Calculations with PBEsol, performed in the unnamed code, provide the mean nearest-neighbour distance, work function and density of states near the Fermi level of the 8 films with (100) faces that contain silicon gathered in the following table.

```json
[
  {"crystal": "Ti2NbSi3(100)", "crystal structure": "–", "film": "11 Å, Nb at the surface", "mean nearest-neighbour distance (Å)": 2.61, "work function (eV)": 3.9, "DOS within 0.2 eV of the Fermi level (states/eV per atom)": 0.60},
  {"crystal": "NbSiAs(100)", "crystal structure": "–", "film": "10 Å, As at the surface", "mean nearest-neighbour distance (Å)": 2.56, "work function (eV)": 4.5, "DOS within 0.2 eV of the Fermi level (states/eV per atom)": 0.42},
  {"crystal": "Ni2SiGe(100)", "crystal structure": "P2_1", "film": "13.7 Å", "mean nearest-neighbour distance (Å)": 2.34, "work function (eV)": 4.7, "DOS within 0.2 eV of the Fermi level (states/eV per atom)": 0.40},
  {"crystal": "CoIrSiGe(100)", "crystal structure": "P2_1", "film": "18.4 Å", "mean nearest-neighbour distance (Å)": 2.33, "work function (eV)": 4.7, "DOS within 0.2 eV of the Fermi level (states/eV per atom)": 0.56},
  {"crystal": "W2MoSi4Ge2(100)", "crystal structure": "Fmm2", "film": "4.6 Å", "mean nearest-neighbour distance (Å)": 2.54, "work function (eV)": 4.7, "DOS within 0.2 eV of the Fermi level (states/eV per atom)": 0.62},
  {"crystal": "CoAuSi2(100)", "crystal structure": "Pmn2_1", "film": "3.5 Å", "mean nearest-neighbour distance (Å)": 2.22, "work function (eV)": 4.8, "DOS within 0.2 eV of the Fermi level (states/eV per atom)": 0.49},
  {"crystal": "PdSi(100)", "crystal structure": "Pnma", "film": "8.3 Å", "mean nearest-neighbour distance (Å)": 2.40, "work function (eV)": 4.9, "DOS within 0.2 eV of the Fermi level (states/eV per atom)": 0.39},
  {"crystal": "CoNiSi2(100)", "crystal structure": "P2_1", "film": "8.8 Å", "mean nearest-neighbour distance (Å)": 2.25, "work function (eV)": 5.0, "DOS within 0.2 eV of the Fermi level (states/eV per atom)": 0.56}
]
```

The work function and the mean nearest-neighbour distance broadly move in opposite directions: where the work function is larger, the mean nearest-neighbour distance is usually smaller. An example of an exception is provided by PdSi(100) and CoIrSiGe(100). The work function is larger for PdSi(100) (4.9 eV) than for CoIrSiGe(100) (4.7 eV), but the mean nearest-neighbour distance is larger for PdSi(100), at 2.40 Å against 2.33 Å. Averaged over the 3 crystals that contain cobalt, the work function is 4.8 eV, while the remaining crystals average 4.5 eV. The work function ranges from 3.9 eV for Ti2NbSi3(100) to 5.0 eV for CoNiSi2(100).